Properties of crystals of space group Fm-3m that contain oxygen: band gaps

The table lists the band gaps of 9 crystals of space group Fm-3m that contain oxygen, as calculated with LDA in GPAW. Before these calculations, the structures were relaxed with PBE. Values of mean atomic mass are taken from the formula and were not calculated.

| crystal | band gap (eV) | mean atomic mass (u) |
|---|---|---|
| ZrNbPb2O6 | 0.00 | 69 |
| TiSnPb2O6 | 2.46 | 68 |
| Ba2TaBiO6 | 2.54 | 76 |
| Sr2TaAlO6 | 3.49 | 48 |
| HfSnPb2O6 | 2.38 | 81 |
| ZrSnPb2O6 | 2.34 | 72 |
| Ba2HfTiO6 | 2.30 | 60 |
| Ca2TiSiO6 | 2.37 | 25 |
| ZrTiPb2O6 | 2.30 | 65 |

In these data, the band gap gives no clear indication of the mean atomic mass. At the top of the range in band gap stands Sr2TaAlO6 with 3.49 eV. At the bottom stands ZrNbPb2O6 with 0.00 eV.